## Calculated minimum direct gaps of crystals that contain silicon

For this exercise I calculated the minimum direct gaps of 14 crystals that contain silicon with PBEsol, running Quantum ESPRESSO, and collected the results in the table below. Before these calculations, I relaxed the crystal structures with a different method, r2SCAN. Unlike the other columns, the mean atomic mass needs no calculation beyond the formula.

| crystal | structure | minimum direct gap (eV) | mean atomic mass (u) |
|---|---|---|---|
| SiC | zinc blende | 4.5 | 20.05 |
| SiC | wurtzite | 3.9 | 20.05 |
| SiC | P6_3mc | 3.2 | 20.05 |
| SiC | P3m1 | 3.0 | 20.05 |
| SnSiO4 | Pc | 2.7 | 35.13 |
| SiGe5N8 | F-43m | 1.9 | 35.95 |
| SiGeSnS6 | Cc | 1.9 | 45.75 |
| Hf5SiN8 | F-43m | 1.1 | 73.76 |
| Si2Ge | Imm2 | 0.9 | 42.93 |
| TiSiC2 | P3m1 | 0.9 | 24.99 |
| Si2Sn | Imm2 | 0.6 | 58.29 |
| OsSi | P2_13 | 0.6 | 109.16 |
| Ca2Si | antifluorite | 0.5 | 36.08 |
| SiGe3 | R3m | 0.3 | 61.49 |

As a rule, where the mean atomic mass is higher, the minimum direct gap is smaller. Compare Hf5SiN8 with Ca2Si: with mean atomic mass values of 73.76 u and 36.08 u, the mean atomic mass of Hf5SiN8 is higher. Its minimum direct gap, however, is larger, at 1.1 eV against 0.5 eV. No crystal in the table has a minimum direct gap above that of SiC (zinc blende) (4.5 eV) or below that of SiGe3 (0.3 eV). Averaged over the 5 crystals that contain carbon, the minimum direct gap is 3.1 eV, against 1.2 eV for the rest.